Calculated shear modulus, elastic constant C13 and elastic constant C11 for crystals of four elements

For 14 crystals of four elements, the shear modulus, elastic constant C13 and elastic constant C11 were calculated with EAM, using LAMMPS, and are collected in the following table.

```
crystal,shear modulus (GPa),C13 (GPa),C11 (GPa)
Co2Ni2PdPt3 (P4mm),61,188.01,306
Fe5Co6CuPt2 (P4mm),70,180.59,241
Fe6Co6NiPt (P4mm),68,169.72,225
FeNiPdPt (P4/mmm),56,158.32,237
Fe2Co2Ni3Pt (P4mm),58,154.58,209
FeCo2Ni4Pd (P-4m2),62,142.61,206
Fe4Ni2PdPt (P4/mmm),47,140.55,175
AlFeCu3Pd3 (P-4m2),37,127.13,163
FeNiPdPt (R3m),56,117.33,280
Zr3Al3NiCu2 (P-62m),31,107.41,149
FeCoNiPd (R3m),51,95.83,248
CoNi2Cu2Pt (P3m1),57,95.17,254
CoNiCu3Pt (P3m1),52,89.25,242
Al6NiCuPt2 (P3m1),12,57.67,106
```

The highest shear modulus in the table is found for Fe5Co6CuPt2 (70 GPa), and the lowest for Al6NiCuPt2 (12 GPa). Where the elastic constant C13 is higher, the shear modulus is mostly higher too.

This does not hold for Fe4Ni2PdPt and CoNi2Cu2Pt. The elastic constant C13 of Fe4Ni2PdPt is higher (140.55 GPa against 95.17 GPa), but its shear modulus is lower, at 47 GPa against 57 GPa. AlFeCu3Pd3 and CoNiCu3Pt also depart from the tendency. Of the two, the higher elastic constant C13 belongs to AlFeCu3Pd3 (127.13 GPa versus 89.25 GPa), whereas the shear modulus of AlFeCu3Pd3, 37 GPa, is lower than the 52 GPa of CoNiCu3Pt.